We calculated the density, mean nearest-neighbour distance and density of states near the Fermi level of 8 crystals that contain ruthenium with PBE, using VASP 6.6.1, and collected the results in the table below.

```
crystal	structure	density (g/cm³)	mean nearest-neighbour distance (Å)	DOS within 0.2 eV of the Fermi level (states/eV per atom)
CoRu	R-3m	10.7	2.58	1.4
MnRu	Cmmm	9.6	2.56	1.3
Co7Ru	Cmm2	9.5	2.48	1.2
TaRu	P4/mmm	14.6	2.76	1.0
NiPdRu2Si2	P-6m2	9.0	2.43	0.7
Al2NiRu	P2_1	6.6	2.46	0.5
Ni3RuSi3Ge	Pm	7.0	2.34	0.2
RuCS	Pmn2_1	6.8	1.87	0.2
```

As a rule, a higher density comes with a larger mean nearest-neighbour distance here, with some exceptions. The tendency does not hold for Ni3RuSi3Ge and Al2NiRu. With 7.0 g/cm³, Ni3RuSi3Ge has a higher density than Al2NiRu (6.6 g/cm³), while its mean nearest-neighbour distance, 2.34 Å, is smaller than that of Al2NiRu (2.46 Å). The largest mean nearest-neighbour distance belongs to TaRu (2.76 Å), the smallest mean nearest-neighbour distance to RuCS (1.87 Å).